Listed below are 6 crystals of space group Cm. Their minimum direct gaps were calculated in VASP with r2SCAN+D3(BJ). The structures used had been relaxed with PBE. Unlike the other columns, mean atomic mass follows directly from the formula.

```
crystal     mean atomic mass (u)  minimum direct gap (eV)
Al3Ga5N8                   33.85                     3.03
Al4SbAs3                   56.81                     1.44
Lu4Te3O3                  113.07                     1.34
Al2Ga3SbN6                 39.08                     0.69
Bi3SbTe5Se                146.57                     0.64
BiSb3Te5Se                129.12                     0.55
```

The largest minimum direct gap belongs to Al3Ga5N8 at 3.03 eV, the smallest minimum direct gap to BiSb3Te5Se at 0.55 eV. Where minimum direct gap is larger, mean atomic mass is mostly lower. An exception is Al4SbAs3: its minimum direct gap is larger than that of Al2Ga3SbN6 (1.44 eV against 0.69 eV), yet its mean atomic mass is higher (56.81 u against 39.08 u).